Table of band gap and elastic constant C44 for crystals that contain nitrogen

For each of 8 crystals that contain nitrogen, the table gives band gap and elastic constant C44. Values are results of vdW-DF-C09 calculations carried out with SIESTA 5.4.2.

```
crystal     structure  band gap (eV)  C44 (GPa)
MgGeN2           R-3m           2.07        135
ZnSiN2            R3m           0.71         77
Ni2CN          P4/mmm           0.00         66
Al2PN             R3m           0.00         49
In2PN           P-4m2           0.00         40
ZrNF     half-Heusler           3.13         37
B2PN            P-6m2           0.00         17
HfNF     half-Heusler           3.84         15
```

The elastic constant C44 and the band gap show no consistent trend with respect to each other here. A mean band gap of 0.00 eV is found for the 3 crystals that contain phosphorus, and one of 1.95 eV for the rest.